## Volume per atom and density for a set of crystals of two elements

The volume per atom and density of 9 crystals of two elements were calculated with VASP at the PBEsol level and are collected in the table. The mean atomic mass follows from the formula alone and needs no calculation.

| crystal | structure | mean atomic mass (u) | volume per atom (Å³) | density (g/cm³) |
|---|---|---|---|---|
| FeN | rock salt | 34.9 | 8.078 | 7.180 |
| RuO2 | I4_1/amd | 44.4 | 11.841 | 6.221 |
| NbSi2 | Cmcm | 49.7 | 14.744 | 5.596 |
| AgW6 | Fmmm | 173.0 | 15.853 | 18.120 |
| Si7Sn | R3 | 39.4 | 19.284 | 3.394 |
| Sc5Ge3 | P6_3/mcm | 55.3 | 19.567 | 4.696 |
| AgSn | P-3m1 | 113.3 | 21.420 | 8.782 |
| CdHg | WC type | 156.5 | 22.169 | 11.723 |
| Te5Se | C2 | 119.5 | 30.675 | 6.469 |

Crystals with a larger volume per atom tend to have a higher mean atomic mass as well. Not every pair fits. AgSn has a volume per atom of 21.420 Å³ and AgW6 one of 15.853 Å³, yet the mean atomic mass of AgSn (113.3 u) is lower than that of AgW6 (173.0 u). Te5Se has the largest volume per atom in the table (30.675 Å³), and FeN the smallest volume per atom (8.078 Å³).